I used UPET with PET-OMAD-S to calculate the substitution energy and distance to the site's neighbours of 12 gallium-doped crystals that contain aluminium. The table collects the results.

| crystal | crystal structure | defect | substitution energy (eV) | mean distance to neighbours (Å) |
|---|---|---|---|---|
| Ti4AlAsC2 | P-6m2 | Ga-doped, cell of 32 atoms | -0.27 | 2.969 |
| Ti3AlC | Pm-3m | Ga-doped, cell of 40 atoms | -0.21 | 2.917 |
| MgAl3 | Cmmm | Ga-doped, cell of 32 atoms | -0.04 | 2.886 |
| Ti2NbAl9 | C2/m | Ga-doped, cell of 36 atoms | -0.07 | 2.808 |
| Al2Cu | P-3m1 | Ga-doped, +2% biaxial strain in the (0001) plane, cell of 27 atoms | 0.08 | 2.783 |
| AlMo3 | Pm-3n | Ga-doped, cell of 32 atoms | 0.16 | 2.750 |
| AlMoGe | P3_212 | Ga-doped, cell of 27 atoms | 0.43 | 2.707 |
| AlCu | R-3m | Ga-doped, cell of 32 atoms | 0.11 | 2.665 |
| ZnAl4Pd | R-3m | Ga-doped, cell of 24 atoms | -0.11 | 2.632 |
| CaAl2Ge2 | P-3m1 | Ga-doped, cell of 30 atoms | 0.17 | 2.559 |
| SrAl2Si2 | P-3m1 | Ga-doped, cell of 30 atoms | 0.13 | 2.528 |
| Al2O3 | C2/m | Ga-doped, cell of 30 atoms | 2.99 | 1.991 |

Crystals with a larger distance to the site's neighbours mostly have a lower substitution energy. The tendency does not hold for Ga-doped Al2Cu and Ga-doped ZnAl4Pd. The distance to the site's neighbours of Ga-doped Al2Cu is larger (2.783 Å against 2.632 Å), but its substitution energy (0.08 eV) is higher than that of Ga-doped ZnAl4Pd (-0.11 eV). The substitution energy ranges from -0.27 eV for Ga-doped Ti4AlAsC2 to 2.99 eV for Ga-doped Al2O3. I consider only neutral defects, with energies given for atoms exchanged with the pure elements.